### Computed values of band gaps: crystals that contain magnesium

The table lists band gaps for 19 crystals that contain magnesium, calculated with PBE0@PBE in GPAW. Structures: relaxed with PBEsol prior to the calculations reported here. The mean atomic mass derives from the composition alone and was not part of the calculations.

```
crystal         structure  band gap (eV)  mean atomic mass (u)
NaMgF3               Pnma          10.03                    21
MgSiO3                R32           7.84                    20
Sr2MgB2O6            C2/m           7.42                    29
MgO              wurtzite           5.79                    20
La2MgGeO6          P4/mmm           5.47                    47
K2MgH4             I4/mmm           5.27                    15
MgGa2O4               R3m           5.03                    33
MgZn3O4              Amm2           3.86                    36
MgCdS2               P3m1           3.69                    50
Mg2Pd3O8           P6_3mc           3.21                    38
MgCdTe2             P-4m2           2.94                    98
Mg2ZnCdSe4           P3m1           2.93                    68
MgZn5Te6             P3m1           2.92                    93
MgZnCd2Se4         P222_1           2.86                    79
Mg6P3Br2Cl            R32           2.42                    36
LiMgSb       half-Heusler           2.28                    51
Mg2Zn4Te3S3          P3m1           2.23                    66
MgPbSeS               R3m           1.80                    86
Mg3Hg3Se2S4            Cm           1.75                    80
```

A larger band gap mostly goes with a lower mean atomic mass in this set. The tendency does not hold in every case. Compare MgCdTe2 and Mg2Zn4Te3S3: the former has the larger band gap (2.94 eV against 2.23 eV), but its mean atomic mass is higher (98 u against 66 u). Mg3Hg3Se2S4 has the smallest band gap in the table, at 1.75 eV. The largest band gap, 10.03 eV, is found for NaMgF3.